Calculations with PET-MAD-S 1.6 in UPET gave the formation energy, lattice parameter b and lattice parameter a for 10 crystals of space group Ibam, which are tabulated below.

\begin{tabular}{lrrr}
\hline
crystal & formation energy (eV/atom) & b (Å) & a (Å) \\
\hline
Na2SnAs2 & -0.41 & 11.25 & 7.2322 \\
Cs2CdAu4S4 & -0.73 & 11.33 & 7.0919 \\
K2SnAs2 & -0.54 & 13.51 & 7.2713 \\
Ca2ZnBi2 & -0.79 & 13.27 & 6.7540 \\
Rb2SnAs2 & -0.55 & 14.10 & 7.5321 \\
Na2CdAu4S4 & -0.62 & 9.98 & 6.8641 \\
Sr2ZnBi2 & -0.87 & 13.84 & 7.0073 \\
Cs2SnAs2 & -0.58 & 14.92 & 7.8030 \\
K2CdAu4S4 & -0.71 & 10.61 & 7.0680 \\
Ba2ZnBi2 & -0.95 & 14.53 & 7.3303 \\
\hline
\end{tabular}

Among these crystals, the lattice parameter a was largest for Cs2SnAs2, with 7.8030 Å, and smallest for Ca2ZnBi2, with 6.7540 Å. In general, a larger lattice parameter a went together with a larger lattice parameter b, although not in every case. Against this tendency, the lattice parameter a of Na2SnAs2 (7.2322 Å) exceeded that of Sr2ZnBi2 (7.0073 Å), while the lattice parameter b of Na2SnAs2, at 11.25 Å, was smaller than that of Sr2ZnBi2, at 13.84 Å. A further exception was found for K2CdAu4S4 and Ca2ZnBi2: K2CdAu4S4 had the larger lattice parameter a (7.0680 Å against 6.7540 Å), yet its lattice parameter b of 10.61 Å was smaller than the 13.27 Å of Ca2ZnBi2.